Calculated density, volume per atom and minimum optical phonon frequency of crystals of space group I4/m that contain oxygen

For 11 crystals of space group I4/m that contain oxygen, the density, volume per atom and minimum optical phonon frequency were computed with SevenNet-l3i5. The program used was SevenNet. The table summarises the results.

```json
[
  {"crystal": "Ca2NbBiO6", "density (g/cm³)": 5.5, "volume per atom (Å³)": 14.488, "min. optical phonon at Γ (cm⁻¹)": -198.1},
  {"crystal": "Ca2ZrNbO6", "density (g/cm³)": 4.5, "volume per atom (Å³)": 13.201, "min. optical phonon at Γ (cm⁻¹)": -152.0},
  {"crystal": "NbPb2BiO6", "density (g/cm³)": 8.8, "volume per atom (Å³)": 15.406, "min. optical phonon at Γ (cm⁻¹)": -122.7},
  {"crystal": "Sr2HfPbO6", "density (g/cm³)": 7.5, "volume per atom (Å³)": 14.570, "min. optical phonon at Γ (cm⁻¹)": -104.0},
  {"crystal": "Sr2HfSnO6", "density (g/cm³)": 6.8, "volume per atom (Å³)": 13.845, "min. optical phonon at Γ (cm⁻¹)": -85.5},
  {"crystal": "Sr2PtTeO6", "density (g/cm³)": 7.1, "volume per atom (Å³)": 13.900, "min. optical phonon at Γ (cm⁻¹)": -78.1},
  {"crystal": "Sr2ZrRuO6", "density (g/cm³)": 5.7, "volume per atom (Å³)": 13.458, "min. optical phonon at Γ (cm⁻¹)": -51.5},
  {"crystal": "Sr2HfTiO6", "density (g/cm³)": 6.3, "volume per atom (Å³)": 13.079, "min. optical phonon at Γ (cm⁻¹)": -42.6},
  {"crystal": "Ba2ZrPbO6", "density (g/cm³)": 7.0, "volume per atom (Å³)": 15.849, "min. optical phonon at Γ (cm⁻¹)": 12.0},
  {"crystal": "Ba2SnPbO6", "density (g/cm³)": 7.4, "volume per atom (Å³)": 15.608, "min. optical phonon at Γ (cm⁻¹)": 13.6},
  {"crystal": "Mg4ZnO5", "density (g/cm³)": 4.1, "volume per atom (Å³)": 9.763, "min. optical phonon at Γ (cm⁻¹)": 182.9}
]
```

Broadly speaking, the density increases with the volume per atom in this set, so that a larger volume per atom generally means a higher density. The tendency does not hold for every pair. Compare Ba2ZrPbO6 and Sr2HfPbO6: Ba2ZrPbO6 has the larger volume per atom (15.849 Å³ against 14.570 Å³), while its density is lower (7.0 g/cm³ against 7.5 g/cm³). Let us recall how density is obtained. We take the mean atomic mass, in u, and divide it by the volume per atom, in Å³. Multiplying by 1.6605 then gives the density in g/cm³. The table lists phonon frequencies, and by convention an imaginary frequency is written as a negative number. When one appears, we conclude that the structure, in this form, is not stable. Calculations of this kind do not tell us whether all of these crystals can actually be made. Some of them exist only on paper.